This table holds density and lattice parameter a of 11 crystals of space group P4/mmm that contain phosphorus, all worked out by calculation in SIESTA 5.4.2 with AM05.

| crystal | density (g/cm³) | a (Å) |
|---|---|---|
| CsMg4As2P | 3.2 | 4.4494 |
| ScP2S4I | 3.1 | 4.3982 |
| Na2Mg3P2S | 2.3 | 3.8755 |
| GaNi5P | 8.3 | 3.5775 |
| RbMg4As2P | 2.9 | 4.4300 |
| Mg3Cu2P2S | 3.8 | 3.7498 |
| Mg3Ag2P2S | 4.4 | 3.8937 |
| TaP4 | 6.2 | 5.0669 |
| GaRh5P | 10.6 | 3.8917 |
| GaPd5P | 10.4 | 3.8741 |
| GaAu5P | 14.7 | 4.2385 |

TaP4 has the largest lattice parameter a in the table, at 5.0669 Å, and GaNi5P the smallest, at 3.5775 Å. In this set, the lattice parameter a does not follow the density in any clear way. Among the crystals, the 4 that contain gallium average 3.8955 Å in lattice parameter a. The others average 4.2662 Å.